### Calculated electron–phonon coupling constant, mean nearest-neighbour distance and phonon-limited resistivity at 300 K of crystals that contain molybdenum

Listed below are 8 crystals that contain molybdenum together with their electron–phonon coupling constant, mean nearest-neighbour distance and phonon-limited resistivity at 300 K, as calculated in the unnamed plane-wave code at the r2SCAN level. Bear in mind that the mean atomic mass is a property of the formula alone and not an output of the calculations.

```
crystal   structure  mean atomic mass (u)  electron–phonon coupling λ  mean nearest-neighbour distance (Å)  resistivity from phonons at 300 K (μΩ cm)
TaW5Mo2      I4/mmm                161.51                        0.23                               2.7521                                       4.68
VMo2         I4/mmm                 80.95                        0.24                               2.6711                                       4.82
Ti3MoSi2       Fmm2                 49.29                        0.44                               2.5524                                      41.51
NiMo3         Pm-3n                 86.64                        1.18                               2.5000                                      57.16
Mo2AlC        P-6m2                 57.72                        0.55                               2.3185                                      28.95
NbMo2CN2      P-6m2                 54.14                        0.27                               2.1917                                      15.29
TaMo2CN2       P3m1                 68.81                        0.64                               2.1817                                      33.79
VMoN           Imma                 53.63                        0.47                               2.0241                                      39.61
```

The phonon-limited resistivity at 300 K and the electron–phonon coupling constant tend to rise together: a higher phonon-limited resistivity at 300 K mostly goes with a larger electron–phonon coupling constant. Compare Ti3MoSi2 with Mo2AlC. The phonon-limited resistivity at 300 K is 41.51 μΩ cm for Ti3MoSi2 and 28.95 μΩ cm for Mo2AlC, so Ti3MoSi2 has the higher phonon-limited resistivity at 300 K, but its electron–phonon coupling constant is smaller: 0.44 against 0.55. For the electron–phonon coupling constant, the extremes are NiMo3 (1.18) and TaW5Mo2 (0.23), the former being the largest and the latter the smallest.